## Log entry: density of states near the Fermi level and Fermi velocity of crystals that contain tantalum

The numbers in this table are calculated, not measured: density of states near the Fermi level and Fermi velocity for 10 crystals that contain tantalum, from MS2 runs in GPAW. All geometries had been relaxed with r2SCAN before this step. The mean atomic mass doesn't depend on the calculations at all. It follows from the formula.

<table>
<tr><th>crystal</th><th>DOS within 0.2 eV of the Fermi level (states/eV per atom)</th><th>mean atomic mass (u)</th><th>mean Fermi velocity (×10⁵ m/s)</th></tr>
<tr><td>TaB2 (P6/mmm)</td><td>0.33</td><td>67.52</td><td>8.9</td></tr>
<tr><td>TaMoSiC (R3m)</td><td>0.78</td><td>79.25</td><td>3.9</td></tr>
<tr><td>NaTaAs2 (R-3m)</td><td>0.35</td><td>88.45</td><td>5.2</td></tr>
<tr><td>HfTaC2 (P-6m2)</td><td>0.27</td><td>95.87</td><td>6.3</td></tr>
<tr><td>TaC (rock salt)</td><td>0.31</td><td>96.48</td><td>9.7</td></tr>
<tr><td>TaAl (Cmmm)</td><td>0.36</td><td>103.97</td><td>5.7</td></tr>
<tr><td>TaCu (P4/nmm)</td><td>0.89</td><td>122.25</td><td>3.2</td></tr>
<tr><td>TaRu (CsCl type)</td><td>1.48</td><td>141.01</td><td>3.1</td></tr>
<tr><td>Ta3Cu (Cu3Au type)</td><td>1.13</td><td>151.60</td><td>3.7</td></tr>
<tr><td>Ta2Ru (I4/mmm)</td><td>0.91</td><td>154.32</td><td>3.8</td></tr>
</table>

TaC comes out with the highest Fermi velocity, 9.7 ×10⁵ m/s. The lowest Fermi velocity belongs to TaRu, at 3.1 ×10⁵ m/s. There is a general tendency for a higher density of states near the Fermi level to come with a lower Fermi velocity. TaB2 and HfTaC2 don't fit this. The density of states near the Fermi level of TaB2 is higher (0.33 states/eV per atom vs. 0.27 states/eV per atom), but its Fermi velocity of 8.9 ×10⁵ m/s is higher than the 6.3 ×10⁵ m/s of HfTaC2.